Formation energy and minimum direct gap of crystals that contain hafnium

Below are formation energy and minimum direct gap of 10 crystals that contain hafnium, calculated with PBEsol using VASP 6.6.1. Only the mean atomic mass is not a calculated value. It follows from the formula.

```
crystal            formation energy (eV/atom)  minimum direct gap (eV)  mean atomic mass (u)
HfCu2HgS4 (I-42m)                       −0.64                      0.8                 79.30
Hf2SeS3 (Imm2)                          −1.53                      0.2                 88.69
Hf4SeS7 (R3m)                           −1.56                      0.3                 84.78
HfSnPb2O6 (I4/m)                        −2.09                      2.4                 80.76
HfSn3O8 (P2/m)                          −2.24                      1.6                 55.22
HfSiSn2O8 (P2/m)                        −2.41                      2.0                 47.67
HfSiO4 (P2_1/c)                         −3.10                      3.1                 45.10
ZrHfSi2O8 (P422)                        −3.18                      3.6                 37.82
Zr2HfTiO8 (Immm)                        −3.42                      2.6                 44.73
Hf4TiO10 (C2/m)                         −3.46                      1.9                 61.45
```

At 3.6 eV, the minimum direct gap of ZrHfSi2O8 is the largest here. The minimum direct gap of Hf2SeS3, 0.2 eV, is the smallest. Where the minimum direct gap is larger, the mean atomic mass is mostly lower.

Compare HfSnPb2O6 and HfSn3O8: the minimum direct gap of HfSnPb2O6 is larger (2.4 eV against 1.6 eV), while its mean atomic mass is higher (80.76 u against 55.22 u). Mean minimum direct gap: 0.4 eV for the 3 crystals that contain sulfur, 2.5 eV for the others. Whether every crystal here can actually be made is not something these calculations tell you. Some are purely hypothetical.